### Computed density and volume per atom across crystals that contain tantalum

The calculations used PBE in GPAW and cover 7 crystals that contain tantalum. For each, the table gives the density and volume per atom.

```
crystal	density (g/cm³)	volume per atom (Å³)
TaWCN (Pmm2)	15.047	10.782
Ta2CN (P-62m)	13.515	11.915
Hf3TaNbMn (R3m)	12.389	19.306
Ta3Nb3Zn4 (Amm2)	10.807	16.642
Ta5P6 (P6_3/mcm)	9.725	16.929
CaTa2PbO6 (I-42m)	8.883	13.182
TaGe (zinc blende)	8.378	25.129
```

In most cases, the crystals with the higher density have the smaller volume per atom. Hf3TaNbMn and CaTa2PbO6 run against this tendency. Hf3TaNbMn has the higher density of the two (12.389 g/cm³ against 8.883 g/cm³), yet its volume per atom is larger (19.306 Å³ against 13.182 Å³). Hf3TaNbMn is denser than CaTa2PbO6 despite a larger volume per atom. Its mean atomic mass is 144 u, whereas that of CaTa2PbO6 is 71 u. Density is the ratio of mean atomic mass to volume per atom. The greater mass of Hf3TaNbMn therefore explains its higher density.